Table of electron affinity, ionisation energy and minimum direct gap for films with (010) faces

For 8 films with (010) faces, we report the electron affinity, ionisation energy and minimum direct gap as obtained from calculations with LDA, run in SIESTA. Structural relaxation was done in a separate, earlier step with HSE06, and the values here were computed on the resulting structures.

```
crystal          crystal structure    film  electron affinity (eV)  ionisation energy (eV)  minimum direct gap (eV)
Al2BAs3(010)                  Imm2  22.8 Å                   4.129                    4.79                      0.8
Ga2O3(010)                    Pbcn   5.0 Å                   5.509                    6.76                      1.3
SnPb4TeSe4(010)                R3m   4.3 Å                   3.483                    4.75                      1.3
Li3AlGa2O6(010)                 Cm   9.2 Å                   4.391                    6.27                      1.9
Mg2CdSe3(010)                   Cc   6.3 Å                   3.891                    6.10                      2.3
SrCa4O5(010)                  C2/m   3.4 Å                   0.635                    3.59                      3.0
SrN6(010)                     Fddd   8.6 Å                   2.413                    5.84                      3.6
CaAl2O4(010)                P2_1/m   7.5 Å                   1.454                    5.72                      4.3
```

Among the crystals listed, the largest electron affinity belongs to Ga2O3(010) (5.509 eV) and the smallest electron affinity to SrCa4O5(010) (0.635 eV). A higher ionisation energy mostly goes together with a larger electron affinity in this set, with some exceptions.

One departure from this trend is SrN6(010): its ionisation energy of 5.84 eV is higher than that of Al2BAs3(010) (4.79 eV), yet its electron affinity, 2.413 eV, is smaller than the 4.129 eV of Al2BAs3(010). The same kind of departure appears when CaAl2O4(010) is compared with SnPb4TeSe4(010). The ionisation energy of CaAl2O4(010) is higher, at 5.72 eV versus 4.75 eV, while its electron affinity is smaller, at 1.454 eV versus 3.483 eV.